For 9 crystals of four elements I calculated maximum zone-centre phonon frequency without LO shift, density and minimum optical phonon frequency with PET-OMat-S. The runs were done in UPET 0.3.1, and the results are in the table.

| crystal | structure | max. phonon at Γ, no LO shift (cm⁻¹) | density (g/cm³) | min. optical phonon at Γ (cm⁻¹) |
|---|---|---|---|---|
| K2CuPbBr6 | Fm-3m | 164.7 | 4.1 | -37 |
| RbKLa2S4 | C2/m | 245.4 | 3.6 | 65 |
| TiCoCuPd | P4mm | 269.4 | 8.6 | 147 |
| Al3NiRhIr | P4mm | 392.9 | 9.2 | 99 |
| GaInSbN | Pm | 658.0 | 5.7 | 32 |
| HfTi2Nb3C6 | C2/m | 710.1 | 7.7 | 138 |
| Si5Ge3Sn3C5 | R3m | 747.0 | 4.8 | 42 |
| YMg2VO6 | Cc | 802.6 | 3.7 | 17 |
| MgCuW2O8 | P2 | 836.2 | 7.1 | 101 |

The highest minimum optical phonon frequency in the table belongs to TiCoCuPd (147 cm⁻¹), the lowest to K2CuPbBr6 (-37 cm⁻¹). In most cases, the crystal with the higher density also has the higher minimum optical phonon frequency. The tendency breaks for K2CuPbBr6 and RbKLa2S4. Although the density of K2CuPbBr6 (4.1 g/cm³) is higher than that of RbKLa2S4 (3.6 g/cm³), the minimum optical phonon frequency of K2CuPbBr6 (-37 cm⁻¹) is lower than that of RbKLa2S4 (65 cm⁻¹).

Read the minus signs in the phonon frequencies as imaginary frequencies. Where they appear, the structure is not stable in the form used for the calculation.